Point defects in crystals that contain lanthanum: calculated maximum atomic spin moment, change in volume per atom and maximum gap near the Fermi level

Each row of the table below is one of 10 point defects in crystals that contain lanthanum. The columns give the maximum atomic spin moment, change in volume per atom and maximum gap near the Fermi level, which we calculated with r2SCAN in the unnamed code.

```
crystal    crystal structure                      defect  max. spin moment of an atom (μB)  change in volume (%)  max. gap near the Fermi level (eV)
LiLa2FeO6                R-3  Ca-doped, cell of 40 atoms                               2.4                  -0.7                                 1.2
La2MgMnO6                R-3  Cu-doped, cell of 40 atoms                               2.6                   0.0                                 0.8
LaTaO4                Cmc2_1  Sn-doped, cell of 24 atoms                               0.7                  -0.1                                 3.2
LaGaO3                  R-3c  Cd-doped, cell of 30 atoms                               0.1                   3.7                                 3.9
LaAlO3                  R-3c                      25% Ni                               1.0                   1.0                                 1.4
LaYNb2O8                  C2                      25% Zr                               0.2                   0.6                                 4.0
La2O3                  P-3m1  Eu-doped, cell of 45 atoms                               6.1                  -0.7                                 3.1
La2Si2O7              P2_1/m                      25% Bi                               0.3                   3.5                                 2.7
CaLa2S4                I-42d   P-doped, cell of 28 atoms                               0.5                   0.3                                 1.0
La2Ti2O7              Cmc2_1  In-doped, cell of 44 atoms                               0.5                   1.4                                 2.4
```

The change in volume per atom and the maximum atomic spin moment tended to move in opposite directions. Crystals whose change in volume per atom was larger mostly had a maximum atomic spin moment that was smaller. Not all crystals followed this. Compared with P-doped CaLa2S4, LaAlO3 with 25% Ni had a larger change in volume per atom, 1.0 % against 0.3 %, and still a larger maximum atomic spin moment, 1.0 μB against 0.5 μB.